Densities of states near the Fermi level of crystals of space group P6_3/mmc

For 9 crystals of space group P6_3/mmc, densities of states near the Fermi level were calculated with PBE, using GPAW 26.7.0. The results are collected below. The mean atomic mass is not a calculated result. It follows from the chemical formula.

```
crystal  DOS within 0.2 eV of the Fermi level (states/eV per atom)  mean atomic mass (u)
InNiAu                                                        0.56                123.49
FeHI                                                          1.15                 61.25
Ge                                                            0.46                 72.63
ScZn3                                                         0.51                 60.27
Si                                                            0.43                 28.09
Co3W                                                          0.71                 90.16
LiZrTa                                                        1.45                 93.04
Zr2AlC                                                        0.33                 55.36
TiCoSn                                                        0.88                 75.17
```

No crystal in the table exceeds the density of states near the Fermi level of LiZrTa, 1.45 states/eV per atom, and none falls below that of Zr2AlC, 0.33 states/eV per atom. Most crystals with a higher density of states near the Fermi level also have a higher mean atomic mass, with some exceptions. The trend does not always hold. FeHI has a higher density of states near the Fermi level than InNiAu (1.15 states/eV per atom against 0.56 states/eV per atom), yet its mean atomic mass is lower: 61.25 u compared with 123.49 u.